This table summarises the formation energy and mean nearest-neighbour distance of 13 crystals of space group Amm2. The values are not measured but were calculated with PBEsol in VASP. Unlike the other quantities, the mean atomic mass is not calculated but derived from the chemical formula.

```
crystal	mean atomic mass (u)	formation energy (eV/atom)	mean nearest-neighbour distance (Å)
Li4TaAlO6	27.6	-2.536	1.87
Hf2NbSnO8	58.0	-2.856	2.04
BaSrTi2O6	41.7	-3.251	2.08
Ba2Zr4SnPbO12	57.9	-2.988	2.16
Ba3SrZr2O8	57.9	-3.217	2.22
FeNi2MoP2	55.2	-0.598	2.24
Co3PtRu2Si3	73.1	-0.297	2.36
ZrHfCo4SiGe3	75.1	-0.615	2.37
ZnCd5BiAsP2	97.3	0.077	2.52
In12FeOs3	125.3	0.022	2.64
TaRuW	155.3	-0.049	2.67
Cu4AgAu3Sn4	119.0	-0.093	2.67
TaWMo	153.6	-0.116	2.74
```

ZnCd5BiAsP2 stands at the upper end of the range, with a formation energy of 0.077 eV/atom, and BaSrTi2O6 at the lower end, with −3.251 eV/atom. The table shows a broad tendency for the formation energy to follow the mean nearest-neighbour distance: where the mean nearest-neighbour distance is larger, the formation energy is usually higher too. TaWMo departs from this tendency. Its mean nearest-neighbour distance is larger than that of ZnCd5BiAsP2 (2.74 Å against 2.52 Å), yet its formation energy is lower (−0.116 eV/atom against 0.077 eV/atom). Another such case is that of Ba3SrZr2O8 and Li4TaAlO6. The mean nearest-neighbour distance of Ba3SrZr2O8, 2.22 Å, is larger than that of Li4TaAlO6, 1.87 Å, whereas the formation energy of Ba3SrZr2O8 (−3.217 eV/atom) is lower than that of Li4TaAlO6 (−2.536 eV/atom). A similar mean nearest-neighbour distance does not guarantee a similar formation energy: Ba3SrZr2O8 and FeNi2MoP2, at 2.22 Å and 2.24 Å, have a formation energy of −3.217 eV/atom and −0.598 eV/atom respectively.